Calculated electron affinity, band gap and ionisation energy of films with (010) faces

For 7 films with (010) faces we compute the electron affinity, band gap and ionisation energy with WC in GPAW 26.7.0. The table gives the values. Before these calculations, we relax the crystal structures with PBEsol.

```
crystal,crystal structure,film,electron affinity (eV),band gap (eV),ionisation energy (eV)
ScAlInN3(010),Imm2,8.9 Å,2.832,1.60,4.4
Sb4Te5Se(010),C2/m,8.5 Å,4.174,0.59,4.8
Mg2ZnHg2Te5(010),Cm,9.0 Å,3.876,1.46,5.3
Ga2InP3(010),Imm2,5.9 Å,5.185,0.18,5.4
Al2GaIn2P5(010),Cm,7.9 Å,4.089,1.36,5.4
Ta2O5(010),Cmmm,13.0 Å,4.972,0.70,5.7
Si2GeN4(010),P2_1/m,7.4 Å,4.724,0.99,5.7
```

ScAlInN3(010) gives the largest band gap, 1.60 eV. At the other end, Ga2InP3(010) gives 0.18 eV. Sorting by band gap, we find that the electron affinity mostly falls as the band gap rises. Ta2O5(010) departs from this tendency. Its band gap is larger than that of Sb4Te5Se(010) (0.70 eV against 0.59 eV), but its electron affinity is larger (4.972 eV against 4.174 eV).